# The band gap, effective electron mass and effective hole mass of crystals that contain selenium

None of the numbers below were measured. The band gap, effective electron mass and effective hole mass of these 12 crystals that contain selenium were calculated with PBE+D3 in SIESTA. The atomic positions and cell shapes come from an earlier relaxation with PBE+D3(BJ). The mean atomic mass is simply worked out from the formula, not calculated like the other properties.

```
crystal	structure	band gap (eV)	electron mass (mₑ)	mean atomic mass (u)	hole mass (mₑ)
Ga6SeS5	Cm	1.373	0.173	55	0.358
Ga5InSe4S2	Cm	0.911	0.129	70	0.253
Ga8Se7S	P3m1	0.896	0.129	71	0.237
MgSbSe3	R-3	0.856	0.498	77	0.863
Ga3In3Se4S2	Cm	0.651	0.112	78	0.206
Ga3InSe4	Cm	0.628	0.096	80	0.180
Ga5In3Se8	Cm	0.586	0.091	83	0.172
GaIn3TeSe2S	P31m	0.433	0.094	91	0.170
GaIn5Se6	Cm	0.354	0.068	93	0.114
Bi2Sb2TeSe4S	Pm	0.309	0.258	114	0.158
BiSbSe2I2	Pmn2_1	1.345	0.264	124	0.682
Hg3SeS2	C2	0.928	0.536	124	1.393
```

Of all the crystals here, Hg3SeS2 has the largest effective electron mass (0.536 mₑ) and GaIn5Se6 the smallest (0.068 mₑ). A larger effective hole mass mostly comes with a larger effective electron mass. Ga3In3Se4S2 and Bi2Sb2TeSe4S go against this trend. Ga3In3Se4S2 has the larger effective hole mass (0.206 mₑ against 0.158 mₑ), yet its effective electron mass is smaller, at 0.112 mₑ against 0.258 mₑ. Among the 8 crystals that contain gallium, the mean effective electron mass is 0.112 mₑ. The remaining crystals average 0.389 mₑ.